## Crystals of space group I-42m: density, minimum direct gap and mean nearest-neighbour distance

Below are 20 crystals of space group I-42m. We calculated their density, minimum direct gap and mean nearest-neighbour distance with r2SCAN+rVV10, using the unnamed code. The mean atomic mass is not a calculated result. It follows from the formula.

\begin{tabular}{lrrrr}
\hline
crystal & mean atomic mass (u) & density (g/cm³) & minimum direct gap (eV) & mean nearest-neighbour distance (Å) \\
\hline
KHf2BiO6 & 70 & 8.698 & 2.89 & 2.18 \\
KPb2BiO6 & 76 & 8.664 & 1.28 & 2.24 \\
LaGa2BiO6 & 58 & 8.402 & 3.05 & 2.06 \\
TiTa2SnO8 & 55 & 8.001 & 0.42 & 1.94 \\
SrSn2PbO6 & 63 & 7.879 & 2.77 & 2.16 \\
KGe2BiO6 & 49 & 7.516 & 1.76 & 2.02 \\
Be3HgO4 & 36 & 6.792 & 2.29 & 1.75 \\
KZr2BiO6 & 53 & 6.413 & 2.86 & 2.19 \\
LaScGa2O6 & 42 & 6.400 & 3.59 & 2.02 \\
KTi2BiO6 & 44 & 6.265 & 2.53 & 2.07 \\
Zr2TiSnO8 & 40 & 6.041 & 2.69 & 1.98 \\
SrCaSn2O6 & 46 & 5.997 & 2.89 & 2.14 \\
Zn2AlAgTe4 & 97 & 5.523 & 1.62 & 2.64 \\
Zn4TeSe2S & 72 & 5.248 & 1.90 & 2.40 \\
Be3CdO4 & 25 & 4.873 & 3.74 & 1.73 \\
ZnBe3O4 & 20 & 4.122 & 5.15 & 1.69 \\
Ca2AlAgTe4 & 91 & 4.111 & 2.21 & 2.76 \\
CaBe3O4 & 16 & 3.163 & 5.74 & 1.73 \\
MgBe3O4 & 14 & 3.034 & 6.68 & 1.69 \\
Li3PS4 & 23 & 1.944 & 3.25 & 2.19 \\
\hline
\end{tabular}

Of all crystals in the table, MgBe3O4 has the largest minimum direct gap (6.68 eV). TiTa2SnO8 has the smallest minimum direct gap (0.42 eV). As a rule, a larger minimum direct gap comes with a lower mean atomic mass. There may be exceptions. The trend is not strict. For LaGa2BiO6 the minimum direct gap is 3.05 eV, for Be3HgO4 it is 2.29 eV. So LaGa2BiO6 has the larger minimum direct gap. But the mean atomic mass of LaGa2BiO6 (58 u) is higher than that of Be3HgO4 (36 u). Going down a group gives this series: KTi2BiO6 2.53 eV, KZr2BiO6 2.86 eV, KHf2BiO6 2.89 eV. The minimum direct gap grows with every step.